Computed maximum zone-centre phonon frequency without LO shift, Debye temperature, elastic constant C12 and elastic constant C44 of crystals that contain iodine

We calculated maximum zone-centre phonon frequency without LO shift, Debye temperature, elastic constant C12 and elastic constant C44 for 7 crystals that contain iodine with PET-OMat-S+D3(BJ) in UPET, and the results are collected in the table below.

| crystal | structure | max. phonon at Γ, no LO shift (cm⁻¹) | elastic Debye temperature (K) | C12 (GPa) | C44 (GPa) |
|---|---|---|---|---|---|
| Mg2AsI | R3m | 350 | 177.79 | 33.3 | 5 |
| Mg2PI | R-3m | 312 | 326.94 | 28.5 | 19 |
| Ba2PI | R-3m | 207 | 174.13 | 14.4 | 18 |
| Cd2AsI | R3m | 207 | 116.20 | 34.7 | 2 |
| Cs2GePbI6 | Fm-3m | 126 | 132.73 | 6.9 | 6 |
| RbKIBr | P4/mmm | 117 | 133.89 | 15.0 | 3 |
| Rb2ICl | P4/mmm | 114 | 141.82 | 5.0 | 4 |

In most cases a higher elastic constant C12 goes along with a higher maximum zone-centre phonon frequency without LO shift. Cd2AsI and Mg2PI are a case where it does not hold. Cd2AsI has 34.7 GPa for elastic constant C12 and Mg2PI has 28.5 GPa, yet the maximum zone-centre phonon frequency without LO shift of Cd2AsI is lower, at 207 cm⁻¹ against 312 cm⁻¹. The highest maximum zone-centre phonon frequency without LO shift in the table belongs to Mg2AsI, at 350 cm⁻¹, and the lowest to Rb2ICl, at 114 cm⁻¹.